This data set holds 10 crystals of space group P4/nmm with their density of states near the Fermi level and maximum atomic spin moment, all calculated with LDA using CP2K. Before these calculations, all structures were relaxed with PBEsol.

```
crystal,DOS within 0.2 eV of the Fermi level (states/eV per atom),max. spin moment of an atom (μB)
Co2As,1.26,0.691
VMnAs,1.08,0.000
YMnGa,0.90,2.763
LaMnGe,0.88,2.253
KCrAs,0.83,2.230
LaMnSi,0.81,2.033
YMnSi,0.76,2.183
Mn2As,0.53,3.124
MgMnGe,0.53,2.346
CaMnBi2,0.30,4.124
```

The maximum atomic spin moment was largest for CaMnBi2 and smallest for VMnAs, with values of 4.124 μB and 0.000 μB. Where the density of states near the Fermi level was higher, the maximum atomic spin moment was mostly smaller.

Not every pair followed it. YMnGa had a higher density of states near the Fermi level than YMnSi (0.90 states/eV per atom against 0.76 states/eV per atom), but a maximum atomic spin moment of 2.763 μB, which was larger than the 2.183 μB of YMnSi. The 4 crystals that contain arsenic had a mean maximum atomic spin moment of 1.511 μB, the others one of 2.617 μB.